# Maximum gap near the Fermi level, maximum shift of a host atom and outward shift of the neighbours for a set of carbon vacancies

Here we present maximum gap near the Fermi level, maximum shift of a host atom and outward shift of the neighbours for 10 carbon vacancies, all calculated with r2SCAN in the unnamed code.

| crystal | crystal structure | defect | max. gap near the Fermi level (eV) | max. shift of a host atom (Å) | mean outward shift of neighbours (Å) |
|---|---|---|---|---|---|
| CsCuC2 | P4_2/mmc | C vacancy, cell of 31 atoms | 1.48 | 0.60 | -0.597 |
| K2CO3 | C2/c | C vacancy, cell of 35 atoms | 3.23 | 0.63 | -0.338 |
| Na2PtC2 | P-3m1 | C vacancy, cell of 29 atoms | 0.37 | 0.29 | -0.279 |
| Si4SnC5 | I-4m2 | C vacancy (site 3 of 3), cell of 49 atoms | 0.89 | 0.22 | -0.062 |
| SiSn3C4 | P-43m | C vacancy, cell of 31 atoms | 1.17 | 0.13 | -0.050 |
| ZnCdC2O6 | R-3 | C vacancy, cell of 39 atoms | 1.83 | 0.14 | -0.037 |
| SiC | wurtzite | C vacancy, −0.75% biaxial strain in the (0001) plane, cell of 47 atoms | 1.34 | 0.08 | -0.035 |
| ZnCO3 | R-3c | C vacancy, cell of 39 atoms | 2.58 | 0.05 | -0.004 |
| ScAl3C3 | P6_3/mmc | C vacancy (3-fold site), cell of 55 atoms | 0.68 | 0.22 | 0.094 |
| BC2N | P222_1 | C vacancy (next to 2 C and 2 N), −0.8% biaxial strain in the (010) plane, cell of 63 atoms | 1.70 | 0.17 | 0.153 |

- As a general tendency, the outward shift of the neighbours is smaller in crystals whose maximum shift of a host atom is larger.
- The C vacancy in ScAl3C3 and the C vacancy in SiSn3C4 go against this trend: the C vacancy in ScAl3C3 has the larger maximum shift of a host atom of the two (0.22 Å against 0.13 Å), yet its outward shift of the neighbours is larger (0.094 Å against -0.050 Å).
- Among these crystals, the C vacancy in BC2N has the largest outward shift of the neighbours (0.153 Å) and the C vacancy in CsCuC2 the smallest (-0.597 Å).